## Computed maximum zone-centre phonon frequency without LO shift and lattice parameter a for crystals of space group P4mm

Listed here are 9 crystals of space group P4mm with their maximum zone-centre phonon frequency without LO shift and lattice parameter a, calculated with rev-vdW-DF2 in Quantum ESPRESSO.

```
crystal,"max. phonon at Γ, no LO shift (cm⁻¹)",a (Å)
SnPbO2,423.97,3.92
PbTiO3,670.94,3.89
LiSbO2,517.13,3.80
ZnSnO2,516.71,3.88
CdPbO2,459.51,4.19
MgSnS2,366.11,4.91
LiPO2,586.40,3.39
LiBiO2,469.02,3.95
LiAsO2,590.90,3.66
```

The highest maximum zone-centre phonon frequency without LO shift in the table is that of PbTiO3, 670.94 cm⁻¹. The lowest is that of MgSnS2, 366.11 cm⁻¹. The maximum zone-centre phonon frequency without LO shift tends to be lower in crystals whose lattice parameter a is larger. Compare PbTiO3 and LiSbO2. The lattice parameter a is 3.89 Å for PbTiO3 and 3.80 Å for LiSbO2. The maximum zone-centre phonon frequency without LO shift of PbTiO3, 670.94 cm⁻¹, is nevertheless higher than that of LiSbO2, 517.13 cm⁻¹.